### Calculated effective hole mass and minimum direct gap for crystals of two elements

The table below lists the effective hole mass and minimum direct gap of 9 crystals of two elements, calculated with GLLB-SC in GPAW. The crystal structures used here had been relaxed beforehand with PBE.

| crystal | hole mass (mₑ) | minimum direct gap (eV) |
|---|---|---|
| Si3Ge2 (Cm) | 0.2 | 1.232 |
| Si9Sn (I-4) | 0.2 | 1.653 |
| Si9Ge (I-4) | 0.2 | 1.704 |
| ZnSe (wurtzite) | 0.3 | 2.164 |
| AgBr (rock salt) | 0.6 | 3.245 |
| ZnS (P6_3mc) | 0.4 | 3.473 |
| MgTe (rock salt) | 0.4 | 3.500 |
| B6P (R-3m) | 0.6 | 3.824 |
| MgO (rock salt) | 0.8 | 7.920 |

No crystal here exceeds MgO in minimum direct gap, and none falls below Si3Ge2, whose value of 1.232 eV compares with 7.920 eV for MgO. There is a broad tendency for the minimum direct gap to follow the effective hole mass, so that a larger effective hole mass mostly comes with a larger minimum direct gap. Compare AgBr with MgTe. The former has the larger effective hole mass, 0.6 mₑ against 0.4 mₑ, but its minimum direct gap is smaller, 3.245 eV against 3.500 eV. Averaged over the 3 crystals that contain silicon, the minimum direct gap is 1.530 eV, against 4.021 eV for the rest.